For 11 crystals of four elements I calculated the densities of states near the Fermi level with BLYP, running the calculations in SIESTA. The results are in the table that follows. For the structures themselves I relied on a prior relaxation with PBEsol. The mean atomic mass is not a result of the calculations. It follows from the formula.

| crystal | structure | DOS within 0.2 eV of the Fermi level (states/eV per atom) | mean atomic mass (u) |
|---|---|---|---|
| Ni2PdPtGe4 | Pm | 0.32 | 88.7 |
| HfTa3NbC5 | I4mm | 0.31 | 87.4 |
| NiCuTeSe | R3m | 0.57 | 82.2 |
| LaFe2AsN | Cmcm | 0.61 | 67.9 |
| SrRu2PbO6 | Fm-3m | 0.47 | 59.3 |
| BaSrRu2O6 | Fm-3m | 0.50 | 52.3 |
| BaAl2SnO6 | P4/mmm | 0.23 | 40.6 |
| CaY2CrO6 | R-3 | 0.56 | 36.6 |
| Al5AsP2N2 | I-4m2 | 0.04 | 30.0 |
| Ca2FeNiO6 | P4/mmm | 0.45 | 29.1 |
| Ca2MgNiO6 | P4/mmm | 0.79 | 25.9 |

I find the highest density of states near the Fermi level for Ca2MgNiO6, 0.79 states/eV per atom, and the lowest for Al5AsP2N2, 0.04 states/eV per atom. In this table I see no clear relation between the mean atomic mass and the density of states near the Fermi level. Averaged over the 3 crystals that contain calcium, the density of states near the Fermi level is 0.60 states/eV per atom, compared with 0.38 states/eV per atom for the remaining crystals.